The table lists the minimum optical phonon frequency and density of 10 crystals of four elements, calculated with MACE-MPA-0 in MACE 0.3.16.

```
crystal     structure  min. optical phonon at Γ (cm⁻¹)  density (g/cm³)
ZrSi2GeO8         R3m                             −135            2.243
ZrHf2TiSe8       C222                              −84            5.904
CaMnB4C4         P4/m                              −77            3.002
Al2Au2SeS3         C2                              −38            5.807
Nb4Mo2C3N3       P3m1                              −29            8.214
AlIn4As3P2        R3m                               34            4.747
BaSc2ZrS4        C2/m                               53            4.157
YAl2GaO6           Cm                               83            4.412
LiPb2BiO6          R3                               93            8.351
MgTi2ZnO6          Cm                              103            3.891
```

The highest minimum optical phonon frequency belongs to MgTi2ZnO6 and the lowest minimum optical phonon frequency to ZrSi2GeO8. In this set, knowing the density gives no useful indication of the minimum optical phonon frequency.

A negative value in the phonon frequency column marks an imaginary mode, so the structure in question is not stable in this form.